We report the maximum shift of a host atom and gap between filled and empty levels of 9 point defects in crystals that contain molybdenum. Each value was calculated with PBEsol, as implemented in GPAW 26.7.0.

| crystal | crystal structure | defect | max. shift of a host atom (Å) | gap between filled and empty levels (eV) |
|---|---|---|---|---|
| W2MoSi6 | C222 | Mo vacancy, cell of 35 atoms | 0.12 | 0.00 |
| CdMoSiO6 | P312 | Mo interstitial, cell of 28 atoms | 0.18 | 0.00 |
| MoSi2 | P6_222 | Li interstitial, cell of 28 atoms | 0.29 | 0.00 |
| WMo2Se6 | – | Se-on-Mo antisite (site 1 of 2), sheet, cell of 27 atoms | 0.20 | 0.10 |
| MoTe2 | – | Te-on-Mo antisite, sheet, cell of 36 atoms | 0.49 | 0.10 |
| Mo3Te2S4 | – | S vacancy (site 1 of 4), sheet, cell of 26 atoms | 0.09 | 0.87 |
| MoSeS | – | S vacancy, sheet, cell of 35 atoms | 0.07 | 1.03 |
| W2MoSe2S4 | – | S vacancy (site 2 of 4), sheet, cell of 26 atoms | 0.08 | 1.23 |
| WMo2S6 | – | Mo-on-W antisite, sheet, cell of 36 atoms | 0.00 | 1.74 |

The maximum shift of a host atom is largest for the Te-on-Mo antisite in MoTe2 (0.49 Å) and smallest for the Mo-on-W antisite in WMo2S6 (0.00 Å). The gap between filled and empty levels mostly decreases as the maximum shift of a host atom increases. The trend does not hold for the Te-on-Mo antisite in MoTe2 and the Mo vacancy in W2MoSi6. Although the maximum shift of a host atom of the Te-on-Mo antisite in MoTe2 is larger (0.49 Å compared with 0.12 Å), its gap between filled and empty levels is larger, at 0.10 eV against 0.00 eV. The mean maximum shift of a host atom is 0.06 Å among the 4 crystals that contain sulfur and 0.26 Å among the rest.